**Crystals that contain rhodium: densities of states near the Fermi level**

I calculated the densities of states near the Fermi level of 7 crystals that contain rhodium with r2SCAN, using Quantum ESPRESSO, and collected the results in the table below. All structures come from an earlier relaxation with PBEsol, and I used them as they were. The column with the mean atomic mass comes from the formulas, not from the calculations.

```
crystal	DOS within 0.2 eV of the Fermi level (states/eV per atom)	mean atomic mass (u)
Al3Rh (Cu3Au type)	0.28	46.0
Co7Rh3 (P3m1)	0.84	72.1
Cu3Rh (Cmme)	0.67	73.4
RhRu5 (P-6m2)	0.84	101.4
PdRh3 (Cu3Au type)	1.77	103.8
PdRh (P4/mmm)	1.65	104.7
Hf2VRh (P4/mmm)	0.96	127.7
```

- As a rule, the density of states near the Fermi level is higher where the mean atomic mass is higher, though not in every case.
- Against this tendency, the density of states near the Fermi level of Hf2VRh (0.96 states/eV per atom) is lower than that of PdRh3 (1.77 states/eV per atom), although Hf2VRh has a higher mean atomic mass (127.7 u against 103.8 u).
- The density of states near the Fermi level ranges from 0.28 states/eV per atom for Al3Rh up to 1.77 states/eV per atom for PdRh3.